### Computed volume per atom, band gap and density for crystals that contain tin

This table gathers volume per atom, band gap and density for 9 crystals that contain tin. All of them came from PBE+D3 calculations run in VASP 6.6.1.

```
crystal,volume per atom (Å³),band gap (eV),density (g/cm³)
Cs2Sn2Br3Cl3 (P-4m2),37.1,0.643,3.8
Cs2Sn2Br3Cl3 (P4mm),37.1,0.536,3.8
GeSn (Pmma),29.8,0.000,5.3
CdSnAs2 (I-42d),28.4,0.000,5.6
CdSnAsP (I2_12_12_1),26.9,0.000,5.2
HgSnCO (R3m),17.1,0.000,8.4
SnO2 (P3_121),17.0,1.738,4.9
SnO2 (rutile),12.5,0.751,6.7
MgCdSn2O6 (R3),12.4,1.663,6.3
```

- The mean volume per atom was 14.8 Å³ for the 4 crystals that contain oxygen and 31.9 Å³ for the remainder.
- The density and the volume per atom tended to move in opposite directions in this table.
- One exception was CdSnAs2 compared with SnO2 (P3_121). Its density was higher, at 5.6 g/cm³ versus 4.9 g/cm³, but its volume per atom, at 28.4 Å³, was larger than the 17.0 Å³ of SnO2 (P3_121).
- At first sight CdSnAs2 might have been expected to be the lighter material, since each of its atoms occupied more space than in SnO2 (P3_121). Its atoms, however, averaged 95 u against 50 u. With density equal to mean atomic mass over volume per atom, that settled the matter in favour of CdSnAs2.